PBEsol calculations in VASP 6.6.1 give the defect formation energy and density of states near the Fermi level shown below for 7 arsenic vacancies.

| crystal | crystal structure | defect | defect formation energy (eV) | DOS within 0.4 eV of the Fermi level (states/eV per atom) |
|---|---|---|---|---|
| NiAs | NiAs type | As vacancy, cell of 31 atoms | 1.0 | 0.584 |
| NbMoAs2 | P-3m1 | As vacancy (site 2 of 2), cell of 31 atoms | 3.4 | 0.566 |
| Sc2ZrAs2Se2 | Pmmm | As vacancy (6-fold site), cell of 27 atoms | 3.3 | 0.465 |
| AlInSbAs | R3m | As vacancy, cell of 27 atoms | 1.1 | 0.393 |
| Cu2As | P4/nmm | As vacancy, cell of 23 atoms | 1.5 | 0.320 |
| Ga2SbAs | R3m | As vacancy, cell of 27 atoms | 2.5 | 0.235 |
| ZnSnSbAs | R3m | As vacancy, cell of 27 atoms | 1.3 | 0.142 |

Values of defect formation energy run from 1.0 eV (the As vacancy in NiAs) up to 3.4 eV (the As vacancy in NbMoAs2). The defect formation energy and the density of states near the Fermi level show no clear relation in this table. These defects carry no charge, and their energies assume atoms exchanged with the pure elements.